Table of surface energy and band gap for films that contain indium

Below are surface energy and band gap for 12 films that contain indium. All numbers come from LDA calculations run in CP2K 2026.2.

```
crystal	crystal structure	film	surface energy (J/m²)	band gap (eV)
InN(001)	rock salt	18.6 Å	1.04	0.000
GaInSeS(100)	Pmn2_1	3.9 Å	0.33	1.042
GaInP2(11-20)	R3m	6.0 Å	0.93	0.000
AlInAs2(11-20)	P3m1	10.4 Å	0.65	1.199
Ga2In3As2P3(010)	Imm2	8.1 Å	0.76	0.899
Al2In2BAs5(010)	Cm	4.0 Å	0.61	1.594
In2IBr(010)	Amm2	7.0 Å	0.28	1.258
In2Ni3Bi2(001)	C2/m	15.4 Å	0.95	0.000
In2AsP(11-20)	P3m1	6.3 Å	0.67	1.029
AlIn3As4(010)	Cm	10.5 Å	0.69	0.780
Al2InSbAs2(100)	Imm2	8.4 Å	0.70	0.838
InAs(110)	zinc blende	4.3 Å	0.54	1.465
```

A larger band gap tends to come with a lower surface energy in this set. Compare Ga2In3As2P3(010) with AlIn3As4(010). The band gap of Ga2In3As2P3(010) is 0.899 eV, that of AlIn3As4(010) 0.780 eV, and yet the surface energy of Ga2In3As2P3(010) (0.76 J/m²) is higher than that of AlIn3As4(010) (0.69 J/m²).